### Crystals of space group Cm: density and volume per atom

Quantum ESPRESSO was used with PBE+D3(BJ) to calculate the density and volume per atom of the 10 crystals of space group Cm tabulated below. Please note that the mean atomic mass is fixed by the formula alone and is not one of the calculated quantities.

```
crystal        density (g/cm³)  mean atomic mass (u)  volume per atom (Å³)
ZnSnS2                    4.91                 62.05                 20.99
AlCuBr2Cl2                3.83                 53.54                 23.23
GaInSe2                   5.82                 85.62                 24.42
AlAgBr2Cl2                4.11                 60.93                 24.59
AlAuBr2Cl2                4.85                 75.78                 25.95
In2AsP                    5.15                 83.88                 27.05
Bi2Sb2Te2Se3S             6.94                118.57                 28.35
BiSb3Te5S                 6.81                124.43                 30.34
BiSbTe3                   7.50                142.71                 31.62
BiSb3Te6                  6.98                133.99                 31.86
```

As a rule, though not without exception, a larger volume per atom is accompanied by a higher mean atomic mass in this set. The trend does not hold for AlAuBr2Cl2 and GaInSe2. Although AlAuBr2Cl2 has the larger volume per atom of the two (25.95 Å³ versus 24.42 Å³), its mean atomic mass of 75.78 u is lower than that of GaInSe2 (85.62 u).

For AlCuBr2Cl2 23.23 Å³, AlAgBr2Cl2 24.59 Å³, AlAuBr2Cl2 25.95 Å³, the volume per atom increases without interruption as the changing element moves down its group. Taking only the 4 crystals that contain tellurium, the mean volume per atom comes to 30.54 Å³. The other crystals give a mean of 24.37 Å³.